## Mean nearest-neighbour distance, maximum zone-centre phonon frequency without LO shift and density for a set of crystals of four elements

This table covers 14 crystals of four elements. The columns give mean nearest-neighbour distance, maximum zone-centre phonon frequency without LO shift and density, calculated with rVV10 using the unnamed plane-wave code.

| crystal | mean nearest-neighbour distance (Å) | max. phonon at Γ, no LO shift (cm⁻¹) | density (g/cm³) |
|---|---|---|---|
| HgSnTeSe (R3m) | 3.03 | 116 | 7.548 |
| GeBi2Sb2Te7 (P3m1) | 3.09 | 154 | 6.635 |
| GaGe2SbTe5 (P3m1) | 2.96 | 160 | 6.001 |
| BiSbTeSe2 (R3m) | 2.97 | 169 | 6.611 |
| GeSnBi4Se8 (C2/m) | 2.91 | 169 | 6.806 |
| SnBiSbSe4 (R3m) | 2.95 | 178 | 6.279 |
| GeBi2Sb2Se7 (P3m1) | 2.90 | 187 | 6.327 |
| ZnSnTeSe (R3m) | 2.73 | 198 | 5.470 |
| ScGaGe2Te5 (P3m1) | 2.86 | 216 | 5.606 |
| GeBi2Sb2S7 (P3m1) | 2.76 | 263 | 5.274 |
| TiSnSe2S2 (P3m1) | 2.59 | 319 | 4.607 |
| NbPt3Se4S4 (P2/m) | 2.52 | 321 | 7.334 |
| GeSnSeS3 (P3m1) | 2.58 | 333 | 4.440 |
| AlSiPbH (P3m1) | 2.12 | 1344 | 5.580 |

On the whole, the mean nearest-neighbour distance drops as the maximum zone-centre phonon frequency without LO shift rises. GeBi2Sb2Te7 and HgSnTeSe go against the tendency. The maximum zone-centre phonon frequency without LO shift is higher for GeBi2Sb2Te7, at 154 cm⁻¹ against 116 cm⁻¹. Its mean nearest-neighbour distance is still larger, at 3.09 Å against 3.03 Å. Of all entries, AlSiPbH has the highest maximum zone-centre phonon frequency without LO shift (1344 cm⁻¹). HgSnTeSe has the lowest (116 cm⁻¹). Each step down the group in GeBi2Sb2S7 263 cm⁻¹, GeBi2Sb2Se7 187 cm⁻¹, GeBi2Sb2Te7 154 cm⁻¹ brings a drop in the maximum zone-centre phonon frequency without LO shift.